Crystals of space group Cm that contain carbon: estimated Vickers hardness, Debye temperature and mean nearest-neighbour distance

The table below lists the estimated Vickers hardness, Debye temperature and mean nearest-neighbour distance of 15 crystals of space group Cm that contain carbon. I calculated all values with PET-OMAD-S in UPET 0.3.1.

```json
[
  {"crystal": "Si7GeC2", "estimated Vickers hardness (GPa)": 10.3, "elastic Debye temperature (K)": 619.55, "mean nearest-neighbour distance (Å)": 2.011},
  {"crystal": "Si10GeC", "estimated Vickers hardness (GPa)": 8.5, "elastic Debye temperature (K)": 565.54, "mean nearest-neighbour distance (Å)": 2.205},
  {"crystal": "Si4GeSn2C5", "estimated Vickers hardness (GPa)": 14.9, "elastic Debye temperature (K)": 619.48, "mean nearest-neighbour distance (Å)": 1.993},
  {"crystal": "Si4Ge4SnC", "estimated Vickers hardness (GPa)": 6.8, "elastic Debye temperature (K)": 388.07, "mean nearest-neighbour distance (Å)": 2.226},
  {"crystal": "Si7Ge2C", "estimated Vickers hardness (GPa)": 8.7, "elastic Debye temperature (K)": 530.05, "mean nearest-neighbour distance (Å)": 2.184},
  {"crystal": "Si5SnC2", "estimated Vickers hardness (GPa)": 9.2, "elastic Debye temperature (K)": 535.48, "mean nearest-neighbour distance (Å)": 2.038},
  {"crystal": "Si3GeSnC3", "estimated Vickers hardness (GPa)": 13.6, "elastic Debye temperature (K)": 603.46, "mean nearest-neighbour distance (Å)": 1.996},
  {"crystal": "Si4Ge5Sn2C", "estimated Vickers hardness (GPa)": 6.2, "elastic Debye temperature (K)": 351.91, "mean nearest-neighbour distance (Å)": 2.270},
  {"crystal": "Si3Ge7C2", "estimated Vickers hardness (GPa)": 7.8, "elastic Debye temperature (K)": 417.24, "mean nearest-neighbour distance (Å)": 2.188},
  {"crystal": "Ge7Sn3C2", "estimated Vickers hardness (GPa)": 5.2, "elastic Debye temperature (K)": 293.57, "mean nearest-neighbour distance (Å)": 2.280},
  {"crystal": "Si4Ge3SnC2", "estimated Vickers hardness (GPa)": 9.2, "elastic Debye temperature (K)": 468.62, "mean nearest-neighbour distance (Å)": 2.079},
  {"crystal": "Si9GeSnC", "estimated Vickers hardness (GPa)": 7.3, "elastic Debye temperature (K)": 474.92, "mean nearest-neighbour distance (Å)": 2.234},
  {"crystal": "Si2Ge3C", "estimated Vickers hardness (GPa)": 6.7, "elastic Debye temperature (K)": 405.03, "mean nearest-neighbour distance (Å)": 2.119},
  {"crystal": "SiGe4SnC6", "estimated Vickers hardness (GPa)": 19.4, "elastic Debye temperature (K)": 674.45, "mean nearest-neighbour distance (Å)": 1.957},
  {"crystal": "Si9GeC2", "estimated Vickers hardness (GPa)": 9.6, "elastic Debye temperature (K)": 603.33, "mean nearest-neighbour distance (Å)": 2.071}
]
```

As a rule, where the Debye temperature is higher, the estimated Vickers hardness is higher too. Not every pair fits. The estimated Vickers hardness of Si10GeC is lower than that of Si4Ge3SnC2 (8.5 GPa against 9.2 GPa), although the Debye temperature of Si10GeC is higher (565.54 K against 468.62 K). Of all entries, SiGe4SnC6 has the highest Debye temperature, at 674.45 K, and Ge7Sn3C2 the lowest, at 293.57 K.